**The density of states near the Fermi level, mean nearest-neighbour distance and formation energy of crystals that contain titanium from calculation**

The table lists the calculated density of states near the Fermi level, mean nearest-neighbour distance and formation energy of 9 crystals that contain titanium, obtained with PBEsol in VASP.

```
crystal           DOS within 0.2 eV of the Fermi level (states/eV per atom)  mean nearest-neighbour distance (Å)  formation energy (eV/atom)
HfTi4N5 (C2/m)                                                          0.4                                2.085                      −1.946
Ti4Ga2CN (P-3m1)                                                        0.4                                2.252                      −1.095
Ti5Nb (Pmm2)                                                            1.2                                2.675                       0.022
TiZnH6 (R-3m)                                                           0.3                                1.660                       0.191
Hf2Ti3N5 (Immm)                                                         0.4                                2.136                      −1.941
TiW2N3 (P-6m2)                                                          0.4                                2.148                      −0.908
TiRu2MoN4 (P3m1)                                                        0.7                                2.042                      −0.293
TiCoGe (P-62m)                                                          0.8                                2.438                      −0.671
ScTi6Mo (P-6m2)                                                         1.3                                2.847                       0.096
```

Crystals with a larger mean nearest-neighbour distance tend to have a higher density of states near the Fermi level. One exception is Ti4Ga2CN, whose mean nearest-neighbour distance (2.252 Å) is larger than that of TiRu2MoN4 (2.042 Å) while its density of states near the Fermi level (0.4 states/eV per atom) is lower than that of TiRu2MoN4 (0.7 states/eV per atom).

The mean density of states near the Fermi level is 0.5 states/eV per atom for the 5 crystals that contain nitrogen and 0.9 states/eV per atom for the others. Of all entries, ScTi6Mo has the highest density of states near the Fermi level and TiZnH6 the lowest density of states near the Fermi level, with 1.3 states/eV per atom and 0.3 states/eV per atom.